# Computed density and lattice parameter a for crystals with the rock-salt structure

Calculated values of density and lattice parameter a for 12 crystals with the rock-salt structure are collected in the table. The calculations used HSE06 in VASP. The column of mean atomic mass follows from the formula alone.

| crystal | density (g/cm³) | mean atomic mass (u) | a (Å) |
|---|---|---|---|
| PtSe | 12.7 | 137.0 | 5.233 |
| BiTe | 8.5 | 168.3 | 6.408 |
| PbTe | 8.1 | 167.4 | 6.508 |
| CdSe | 6.8 | 95.7 | 5.705 |
| BaO | 5.9 | 76.7 | 5.570 |
| InP | 5.9 | 72.9 | 5.484 |
| ZrB | 5.8 | 51.0 | 4.893 |
| SnS | 5.2 | 75.4 | 5.789 |
| TiC | 5.0 | 29.9 | 4.306 |
| BaS | 4.2 | 84.7 | 6.435 |
| BN | 3.9 | 12.4 | 3.469 |
| KBr | 2.7 | 59.5 | 6.670 |

As a rule, a higher density goes with a higher mean atomic mass in this table. Against the trend, the mean atomic mass of InP (72.9 u) is lower than that of BaS (84.7 u), even though the density of InP is higher, 5.9 g/cm³ against 4.2 g/cm³. Why is BaS less dense than InP despite its heavier atoms? Its volume per atom is 33.3 Å³, against 20.6 Å³ for InP, and since density is mean atomic mass over volume per atom, this larger volume is the reason. Looking at the density alone, the range runs from 2.7 g/cm³ for KBr to 12.7 g/cm³ for PtSe.